I ran 6 crystals with the rock-salt structure that contain fluorine through ABINIT 10.8.3 at the PBEsol level. The table gives their density, band gap and lattice parameter a. Measured band gaps are usually larger than those from PBEsol.

\begin{tabular}{lrrr}
\hline
crystal & density (g/cm³) & band gap (eV) & a (Å) \\
\hline
LiF & 2.7 & 8.982 & 4.01 \\
NaF & 2.8 & 6.221 & 4.63 \\
AgF & 7.2 & 0.000 & 4.89 \\
KF & 2.6 & 6.108 & 5.32 \\
RbF & 3.9 & 5.562 & 5.63 \\
CsF & 4.7 & 5.326 & 5.98 \\
\hline
\end{tabular}

- There is a rough inverse trend. A higher density mostly comes with a smaller band gap.
- KF and LiF are a counterexample. With 2.7 g/cm³ against 2.6 g/cm³, LiF has the higher density. But its band gap is larger: 8.982 eV, against 6.108 eV for KF.
- The series LiF 2.7 g/cm³, NaF 2.8 g/cm³, KF 2.6 g/cm³, RbF 3.9 g/cm³, CsF 4.7 g/cm³ changes just one element, down a group. Here the density neither rises nor falls steadily.
- For density, AgF is at the top with 7.2 g/cm³. KF is at the bottom with 2.6 g/cm³.